**Table of maximum atomic spin moment and maximum gap near the Fermi level for point defects in crystals that contain germanium**

In the table, 7 point defects in crystals that contain germanium are given with their maximum atomic spin moment and maximum gap near the Fermi level, which were obtained from PBE+D3 calculations in VASP. The crystal structures had been relaxed with PBEsol before these calculations.

| crystal | crystal structure | defect | max. spin moment of an atom (μB) | max. gap near the Fermi level (eV) |
|---|---|---|---|---|
| Si3GeO8 | C2 | Si vacancy (site 2 of 2), cell of 47 atoms | 0.741 | 3.15 |
| Si5GeN8 | I-4 | Si vacancy (site 1 of 2), cell of 27 atoms | 0.480 | 2.97 |
| SiGeO4 | C2 | Al-doped, cell of 36 atoms | 0.183 | 3.83 |
| Si2GeO6 | C2 | Ge vacancy, cell of 35 atoms | 0.738 | 3.40 |
| Ge3N4 | P6_3/m | C-doped, cell of 28 atoms | 0.383 | 1.22 |
| Si2GeN4 | P2_1/m | O-doped, cell of 28 atoms | 0.320 | 1.97 |
| Si3Ge3N8 | R3 | Ge vacancy, cell of 27 atoms | 0.506 | 2.34 |

The maximum gap near the Fermi level of Al-doped SiGeO4, 3.83 eV, is the largest value in the table. At the other end, 1.22 eV is obtained for C-doped Ge3N4. The maximum gap near the Fermi level cannot be told from the maximum atomic spin moment here, since no clear relation between the two is found. Among the listed crystals, 4 contain nitrogen. Their mean maximum gap near the Fermi level is 2.12 eV, against 3.46 eV for the others.